Using UPET 0.3.1 with PET-OMAD-S, we calculated the density and volume per atom of 10 crystals of space group P-6 that contain germanium, and the results are collected in the table. The mean atomic mass needs no calculation beyond the formula itself.

```
crystal      mean atomic mass (u)  density (g/cm³)  volume per atom (Å³)
La3Ag3Si2Ge                    97              7.3                  21.9
TaPt6SiGe                     161             17.5                  15.3
Pt6SiGe2                      149             16.6                  14.9
Ti3Ir3Si2Ge                    94             10.8                  14.4
Pd4SiGe                        88             10.2                  14.3
Pd6Si2Ge                       85             10.0                  14.2
Ir6Si2Ge                      142             16.8                  14.1
Ru6SiGe2                       87             10.5                  13.8
Ti3Co3SiGe2                    55              7.0                  13.0
Si3Ge3N8                       30              4.3                  11.4
```

At 21.9 Å³, the volume per atom of La3Ag3Si2Ge is the largest listed. Si3Ge3N8 sits at the other end with 11.4 Å³. Mean atomic mass and volume per atom tend to rise together here: where the mean atomic mass is higher, the volume per atom is usually larger too. Pt6SiGe2 and La3Ag3Si2Ge run against this tendency: Pt6SiGe2 has the higher mean atomic mass of the two (149 u against 97 u), yet its volume per atom is smaller (14.9 Å³ against 21.9 Å³). Also against the trend: Ir6Si2Ge has a higher mean atomic mass than Ti3Ir3Si2Ge (142 u vs. 94 u) but a smaller volume per atom (14.1 Å³ vs. 14.4 Å³).